The table lists the maximum gap near the Fermi level and maximum shift of a host atom of 10 hydrogen interstitials, which I calculated with PBE+D3(BJ) in VASP 6.6.1.

<table>
<tr><th>crystal</th><th>crystal structure</th><th>defect</th><th>max. gap near the Fermi level (eV)</th><th>max. shift of a host atom (Å)</th></tr>
<tr><td>WS2</td><td>P6_3/mmc</td><td>H interstitial, cell of 25 atoms</td><td>0.53</td><td>0.1</td></tr>
<tr><td>HfSe2</td><td>CdI2 type</td><td>H interstitial, cell of 28 atoms</td><td>0.22</td><td>0.2</td></tr>
<tr><td>BiTeI</td><td>P3m1</td><td>H interstitial, cell of 28 atoms</td><td>0.60</td><td>0.2</td></tr>
<tr><td>InAgI4</td><td>P2/m</td><td>H interstitial, cell of 25 atoms</td><td>1.15</td><td>0.5</td></tr>
<tr><td>Mg3H4Se5</td><td>P-3m1</td><td>H interstitial, cell of 37 atoms</td><td>2.56</td><td>2.7</td></tr>
<tr><td>CdH2O2</td><td>P-3m1</td><td>H interstitial, +1% biaxial strain in the (0001) plane, cell of 46 atoms</td><td>1.52</td><td>0.8</td></tr>
<tr><td>HgO</td><td>P3_121</td><td>H interstitial, cell of 25 atoms</td><td>0.71</td><td>0.3</td></tr>
<tr><td>WMoTe4</td><td>P-6m2</td><td>H interstitial, cell of 25 atoms</td><td>0.44</td><td>0.1</td></tr>
<tr><td>W2Mo2TeSe7</td><td>P3m1</td><td>H interstitial, cell of 37 atoms</td><td>0.34</td><td>0.1</td></tr>
<tr><td>MoS2</td><td>P6_3/mmc</td><td>H interstitial, +2.4% biaxial strain in the (0001) plane, cell of 25 atoms</td><td>0.33</td><td>0.1</td></tr>
</table>

Broadly, the maximum shift of a host atom rises with the maximum gap near the Fermi level across the table, though not in every case. This does not hold for the H interstitial in WS2 and the H interstitial in HfSe2. With 0.53 eV against 0.22 eV, the H interstitial in WS2 has the larger maximum gap near the Fermi level, yet its maximum shift of a host atom is smaller: 0.1 Å against 0.2 Å. Of all entries, the H interstitial in Mg3H4Se5 shows the largest maximum gap near the Fermi level, at 2.56 eV, while the smallest maximum gap near the Fermi level belongs to the H interstitial in HfSe2, at 0.22 eV. Averaged over the 3 crystals that contain molybdenum, the maximum gap near the Fermi level is 0.37 eV, against 1.04 eV for the rest.